Table of entropy at 298 K, minimum optical phonon frequency, elastic constant C11 and linear thermal expansion coefficient at 300 K for crystals with the half-Heusler structure

For 15 crystals with the half-Heusler structure, the entropy at 298 K, minimum optical phonon frequency, elastic constant C11 and linear thermal expansion coefficient at 300 K were calculated at the PET-OMAD-S level using UPET. The results are collected in the following table.

```
crystal  entropy at 298 K (J/(K·mol of atoms))  min. optical phonon at Γ (cm⁻¹)  C11 (GPa)  linear thermal expansion at 300 K (×10⁻⁶/K)
RuMoSi                                   25.16                            229.3     301.25                                          6.5
LiCdP                                    29.75                            210.7     101.83                                         18.7
PtIrSi                                   29.76                            185.6     444.17                                          7.9
ZrPtSi                                   29.82                            211.2     218.47                                          6.4
LiGaGe                                   29.98                            212.7      94.03                                         18.9
NaAlGe                                   30.60                            236.2     103.36                                         20.6
TaFeSb                                   30.99                            178.5     300.14                                          8.4
PdPtSi                                   31.50                            183.5     242.60                                          9.0
NbRuSb                                   31.76                            182.7     251.40                                          6.8
NbCoSb                                   34.49                            192.3     245.31                                         11.6
MgCuSb                                   34.62                            159.7     104.92                                         17.6
ScPtSb                                   35.17                            152.4     166.26                                          8.6
MgAuSb                                   40.10                            119.9      91.45                                         18.5
LuPdSb                                   40.56                            138.0     146.50                                         13.2
LuPtSb                                   40.98                            133.0     168.06                                         10.7
```

As a rule, though not without exception, a crystal with a higher minimum optical phonon frequency has a lower entropy at 298 K. Compare NaAlGe and LiCdP: the minimum optical phonon frequency is 236.2 cm⁻¹ for NaAlGe and 210.7 cm⁻¹ for LiCdP, so NaAlGe has the higher minimum optical phonon frequency. Its entropy at 298 K, however, is higher: 30.60 J/(K·mol of atoms) against 29.75 J/(K·mol of atoms). The 8 crystals that contain antimony have a mean minimum optical phonon frequency of 157.1 cm⁻¹. The others have a mean of 209.9 cm⁻¹.